The net spin moment per atom, formation energy, density and mean nearest-neighbour distance below were calculated for 8 crystals that contain nickel with r2SCAN, using VASP 6.6.1.

| crystal | structure | net moment per atom (μB) | formation energy (eV/atom) | density (g/cm³) | mean nearest-neighbour distance (Å) |
|---|---|---|---|---|---|
| Fe4NiCu2Pt | Amm2 | 1.58 | -0.02 | 10.27 | 2.515 |
| CoNi6Pd | P4/mmm | 0.83 | 0.01 | 9.60 | 2.461 |
| FeNi2Pt | Pm | 1.25 | -0.20 | 12.48 | 2.558 |
| YNi3 | R-3m | 0.16 | -0.36 | 7.79 | 2.530 |
| Fe3CoNi6Pt2 | Pm | 1.31 | -0.14 | 11.35 | 2.508 |
| FeCo3Ni | R3m | 1.80 | -0.01 | 8.81 | 2.480 |
| MnNi6Sn | P4/mmm | 0.73 | -0.16 | 9.17 | 2.522 |
| Al7Co4NiPt2 | Pm | 0.24 | -0.73 | 8.38 | 2.481 |

On the whole, the net spin moment per atom is larger where the formation energy is higher. One exception is CoNi6Pd compared with Fe4NiCu2Pt: a higher formation energy (0.01 eV/atom against -0.02 eV/atom), but a smaller net spin moment per atom (0.83 μB against 1.58 μB).

The 4 crystals that contain iron have a mean formation energy of -0.09 eV/atom, the others one of -0.31 eV/atom. CoNi6Pd has the highest formation energy in the table, 0.01 eV/atom, and Al7Co4NiPt2 the lowest formation energy, -0.73 eV/atom.